Point defects in crystals that contain iridium: change in volume per atom and density of states near the Fermi level

This data set lists the change in volume per atom and density of states near the Fermi level of 10 point defects in crystals that contain iridium. All values were calculated with PBE in the unnamed plane-wave code.

| crystal | crystal structure | defect | change in volume (%) | DOS within 0.4 eV of the Fermi level (states/eV per atom) |
|---|---|---|---|---|
| Al2CuIr | Cmme | Pb-doped, cell of 32 atoms | 2.98 | 0.15 |
| PtIr7 | C2/m | Au-doped, cell of 32 atoms | 0.43 | 1.09 |
| IrWO4 | I4_1md | 25% Sb | 3.73 | 0.48 |
| Pt3IrSi4 | Pm | Sb-doped, cell of 32 atoms | 2.36 | 0.25 |
| Ti3Ir | Pm-3n | Fe-doped, cell of 32 atoms | -0.62 | 1.37 |
| IrRu3O8 | R-3 | Cl-doped, cell of 24 atoms | 4.25 | 0.55 |
| NiIr11 | P-6m2 | 2.27% Cu | -0.31 | 1.26 |
| FeNi4Ir2Ge | Pmmm | 25% Cu, −0.5% biaxial strain in the (100) plane | 0.62 | 0.83 |
| CoIrRu2 | P3m1 | 5.56% Au | 0.69 | 1.08 |
| TiCo3Ir3Mo | Pm | 16.7% Ru | -0.32 | 0.92 |

As a rule, though not without exception, a higher density of states near the Fermi level is accompanied by a smaller change in volume per atom in this set. Au-doped PtIr7 and TiCo3Ir3Mo with 16.7% Ru go against this tendency. The density of states near the Fermi level of Au-doped PtIr7 is higher (1.09 states/eV per atom compared with 0.92 states/eV per atom), but its change in volume per atom, at 0.43 %, is larger than the -0.32 % of TiCo3Ir3Mo with 16.7% Ru. At 4.25 %, the change in volume per atom of Cl-doped IrRu3O8 is the largest in the table, whereas that of Fe-doped Ti3Ir, at -0.62 %, is the smallest.